The table below lists the mean nearest-neighbour distance and band gap of 17 crystals that contain sulfur, which we calculate with PBE in GPAW.

```json
[
  {"crystal": "CsLaS2", "structure": "R-3m", "mean nearest-neighbour distance (Å)": 3.09, "band gap (eV)": 2.5},
  {"crystal": "NaBiS2", "structure": "Fdd2", "mean nearest-neighbour distance (Å)": 2.72, "band gap (eV)": 1.2},
  {"crystal": "KLi4Ag3S4", "structure": "P-43m", "mean nearest-neighbour distance (Å)": 2.63, "band gap (eV)": 1.0},
  {"crystal": "ZnHgS2", "structure": "P-4m2", "mean nearest-neighbour distance (Å)": 2.43, "band gap (eV)": 0.5},
  {"crystal": "MnZnS2", "structure": "P3m1", "mean nearest-neighbour distance (Å)": 2.39, "band gap (eV)": 0.2},
  {"crystal": "AlGaIn2S6", "structure": "P-6m2", "mean nearest-neighbour distance (Å)": 2.46, "band gap (eV)": 0.2},
  {"crystal": "Fe4TeS7", "structure": "R3", "mean nearest-neighbour distance (Å)": 2.27, "band gap (eV)": 0.2},
  {"crystal": "Cu3Bi2PS6", "structure": "P-3m1", "mean nearest-neighbour distance (Å)": 2.60, "band gap (eV)": 0.0},
  {"crystal": "Sn2SeS", "structure": "P4/mmm", "mean nearest-neighbour distance (Å)": 2.97, "band gap (eV)": 0.0},
  {"crystal": "TaTeS", "structure": "F-43m", "mean nearest-neighbour distance (Å)": 2.60, "band gap (eV)": 0.0},
  {"crystal": "Cd4Se3S", "structure": "Pm-3m", "mean nearest-neighbour distance (Å)": 2.84, "band gap (eV)": 0.0},
  {"crystal": "Ag2S", "structure": "antifluorite", "mean nearest-neighbour distance (Å)": 2.70, "band gap (eV)": 0.0},
  {"crystal": "WMoS6", "structure": "P4mm", "mean nearest-neighbour distance (Å)": 2.22, "band gap (eV)": 0.0},
  {"crystal": "Ba2BiSbS6", "structure": "C2/m", "mean nearest-neighbour distance (Å)": 2.69, "band gap (eV)": 0.0},
  {"crystal": "HfTeS", "structure": "F-43m", "mean nearest-neighbour distance (Å)": 2.68, "band gap (eV)": 0.0},
  {"crystal": "Sr2CoWS6", "structure": "Fm-3m", "mean nearest-neighbour distance (Å)": 2.53, "band gap (eV)": 0.0},
  {"crystal": "Ca2Mg2CdCuS6", "structure": "P31m", "mean nearest-neighbour distance (Å)": 2.48, "band gap (eV)": 0.0}
]
```

The mean nearest-neighbour distance ranges from 2.22 Å for WMoS6 to 3.09 Å for CsLaS2. In this table, the mean nearest-neighbour distance does not follow the band gap in any clear way.

As is usual for PBE, the calculated band gaps fall short of measured ones.